## Table of Poisson's ratio, elastic constant C44, density and mean nearest-neighbour distance for crystals of two elements

The table lists the Poisson's ratio, elastic constant C44, density and mean nearest-neighbour distance of 12 crystals of two elements. All values were calculated with vdW-DF-C09 in SIESTA 5.4.2.

```
crystal     structure  Poisson's ratio  C44 (GPa)  density (g/cm³)  mean nearest-neighbour distance (Å)
BP           wurtzite            0.139        129             2.91                                 1.97
Ge3C             P3m1            0.264         48             5.43                                 2.15
VS2         CdI2 type            0.196         25             3.92                                 2.34
ZrS2        CdI2 type            0.213         17             3.96                                 2.56
RhW           WC type            0.338        142            16.25                                 2.73
RuW           WC type            0.325        119            16.15                                 2.73
NbTe2        P6_3/mmc            0.267         18             7.24                                 2.81
MgAg        CsCl type            0.293         64             6.18                                 2.85
AgAu           P4/mmm            0.385         57            14.84                                 2.87
In2Te5           I4/m            0.277          7             6.13                                 2.89
HfCd2     cubic Laves            0.291         56            11.03                                 2.94
K2Se     antifluorite            0.311          7             2.38                                 3.29
```

AgAu has the highest Poisson's ratio in the table, at 0.385. BP has the lowest Poisson's ratio, at 0.139. Crystals with a higher Poisson's ratio mostly have a higher density as well. This is a trend, not a strict rule. K2Se does not fit the trend when compared with Ge3C. It has the higher Poisson's ratio of the two (0.311 and 0.264). However, its density is lower (2.38 g/cm³ and 5.43 g/cm³).